Films that contain silver: work function and density of states near the Fermi level

For 14 films that contain silver, the table gives the work function and density of states near the Fermi level. The calculations used PBE as implemented in SIESTA. Before these calculations, the structures were relaxed with PBEsol.

```
crystal,crystal structure,film,work function (eV),DOS within 0.2 eV of the Fermi level (states/eV per atom)
NaLaZn2Ag2(010),Cm,9.3 Å,3.0,0.65
AgO(101),P4_2/mmc,5.6 Å,5.5,0.47
ScAgGe(10-10),P-62m,15.7 Å,4.0,0.40
CuAg2Sn(010),P2_1/m,6.9 Å,4.3,0.31
TiAg2Au(110),P4/mmm,9.5 Å,4.2,0.69
YAgSi(10-10),P-62m,6.0 Å,2.6,0.42
Ni3Ag2Sn2(001),C2/m,14.9 Å,4.0,0.66
Li2AgF6(100),P4_2/mnm,7.1 Å,8.7,0.44
Ag3Sn(100),Pmmn,9.6 Å,4.3,0.26
CdAg3(0001),P6_3/mmc,7.1 Å,4.3,0.36
SrAg2(110),Imma,10.1 Å,2.6,0.45
CaNiAgP2(100),I-4m2,6.1 Å,3.7,0.40
AlCuAg(010),Imm2,7.9 Å,3.8,0.30
AlCoAg(110),I4mm,8.2 Å,4.4,0.84
```

The work function shows no clear trend with the density of states near the Fermi level.